Calculated values only: formation energy, volume per atom and density of 15 crystals that contain germanium, obtained with VASP 6.6.1 at the PBEsol level. Mean atomic mass follows from the chemical formula alone and is given for comparison.

| crystal | mean atomic mass (u) | formation energy (eV/atom) | volume per atom (Å³) | density (g/cm³) |
|---|---|---|---|---|
| HfCo6Ge6 (P6/mmm) | 74.45 | −0.4000 | 12.693 | 9.740 |
| Ge5SnPb6 (P3m1) | 143.75 | 0.1966 | 26.627 | 8.965 |
| NiMoGe4 (R-3m) | 74.19 | 0.0222 | 16.244 | 7.584 |
| LaCuGe (P6_3/mmc) | 91.70 | −0.6746 | 21.220 | 7.175 |
| Ge3Pb (P6_3mc) | 106.27 | 0.2182 | 26.935 | 6.552 |
| YGaGe (P-62m) | 77.09 | −0.5928 | 20.034 | 6.389 |
| LaGe (Cmcm) | 105.77 | −0.4977 | 28.344 | 6.197 |
| Mg3ZnGe4Te12 (Pm) | 98.00 | −0.2036 | 28.847 | 5.641 |
| Ge9Sn (Cm) | 77.24 | 0.0170 | 24.230 | 5.293 |
| CdGe4S5 (I4/mmm) | 56.32 | −0.3222 | 19.190 | 4.874 |
| SiGe6O8 (P6_3mc) | 39.46 | −1.5385 | 15.902 | 4.120 |
| GeTeS4 (Cmmm) | 54.75 | 0.1018 | 22.224 | 4.090 |
| MgGeSeC (R3m) | 46.98 | 0.3309 | 19.396 | 4.022 |
| NaAlGe (P4/nmm) | 40.87 | −0.1959 | 21.055 | 3.223 |
| Si14GeC (P3m1) | 29.86 | 0.1440 | 18.948 | 2.617 |

Here the volume per atom gives no useful hint about the formation energy. Between SiGe6O8 (−1.5385 eV/atom) and MgGeSeC (0.3309 eV/atom) lies the whole spread of formation energy in this table.